For 15 crystals of space group Amm2, the shear modulus, longitudinal speed of sound and Poisson's ratio were calculated with PET-OMAD-S using UPET 0.3.1, and the results are collected in the table below.

| crystal | shear modulus (GPa) | longitudinal speed of sound (km/s) | Poisson's ratio |
|---|---|---|---|
| W2Si3Ge | 161.27 | 6.33 | 0.1918 |
| Zr2TiTaSi8 | 91.76 | 6.71 | 0.2274 |
| ZrHf3CN3 | 157.97 | 6.18 | 0.2380 |
| YSc3In2N6 | 114.12 | 7.38 | 0.2381 |
| ZrWSi3Ge | 97.85 | 6.05 | 0.2471 |
| TaNb2V3N6 | 181.77 | 7.89 | 0.2538 |
| Ga4Sb3P | 28.88 | 4.16 | 0.2729 |
| CsK5S6 | 9.84 | 3.69 | 0.2745 |
| Al2InBSb2As2 | 30.51 | 4.52 | 0.2809 |
| Ca2InSb | 19.13 | 3.74 | 0.2830 |
| Ta2Ru3MoSi3 | 111.90 | 5.99 | 0.3028 |
| Al2In2BiAs3 | 22.77 | 3.90 | 0.3088 |
| NbWO5 | 68.57 | 6.86 | 0.3489 |
| LaHfPt2 | 31.07 | 3.21 | 0.3607 |
| In7Au4Sb | 11.92 | 2.93 | 0.4197 |

The highest longitudinal speed of sound in the table belongs to TaNb2V3N6, at 7.89 km/s, and the lowest to In7Au4Sb, at 2.93 km/s. Sorting the table by shear modulus shows the longitudinal speed of sound generally increasing as well, with some exceptions. For ZrHf3CN3 and NbWO5 the pattern is reversed: ZrHf3CN3 has the higher shear modulus (157.97 GPa vs 68.57 GPa) but the lower longitudinal speed of sound (6.18 km/s vs 6.86 km/s). Averaged over the 3 crystals that contain nitrogen, the longitudinal speed of sound is 7.15 km/s. The remaining crystals average 4.84 km/s.